Crystals that contain aluminium: formation energy, maximum zone-centre phonon frequency without LO shift, minimum optical phonon frequency and bulk modulus

Below are 11 crystals that contain aluminium. For each one, the table shows the formation energy, maximum zone-centre phonon frequency without LO shift, minimum optical phonon frequency and bulk modulus that come out of our MACE-MPA-0 calculations in MACE.

| crystal | formation energy (eV/atom) | max. phonon at Γ, no LO shift (cm⁻¹) | min. optical phonon at Γ (cm⁻¹) | bulk modulus (GPa) |
|---|---|---|---|---|
| Mn2AlGaPb2 (P4mm) | 0.0998 | 239.63 | 50.3 | 36 |
| TaAlCu (Cmmm) | -0.1030 | 313.90 | 90.2 | 147 |
| Al3NiCu2 (P-3m1) | -0.3475 | 311.69 | 101.6 | 142 |
| NbAlB4 (Pmmm) | -0.3681 | 802.46 | 161.5 | 282 |
| Al2Ga3Co5 (R-3m) | -0.4187 | 313.23 | 108.4 | 184 |
| Al5InAs3P3 (Cm) | -0.4813 | 389.74 | 82.3 | 84 |
| Al4As3P (Pmm2) | -0.5195 | 390.37 | 91.2 | 88 |
| ScAlIn2N4 (C2/m) | -0.5728 | 564.96 | 112.5 | 187 |
| ScAl2InN4 (P2/m) | -0.9553 | 612.16 | 127.8 | 212 |
| AlNO4 (P3_221) | -1.1078 | 967.98 | 82.9 | 83 |
| Ti2AlCuO6 (R3) | -2.6914 | 674.44 | 76.5 | 189 |

Of all these crystals, Mn2AlGaPb2 shows the lowest bulk modulus at 36 GPa, while NbAlB4 reaches 282 GPa, the highest bulk modulus here. When the minimum optical phonon frequency goes up, the bulk modulus mostly goes up with it. Not every pair follows it. Al3NiCu2 has a minimum optical phonon frequency of 101.6 cm⁻¹ and Ti2AlCuO6 one of 76.5 cm⁻¹, but the bulk modulus of Al3NiCu2 is 142 GPa, which is lower than the 189 GPa of Ti2AlCuO6.

We cannot tell from calculations of this kind whether each crystal here can actually be made, and some are known only on paper.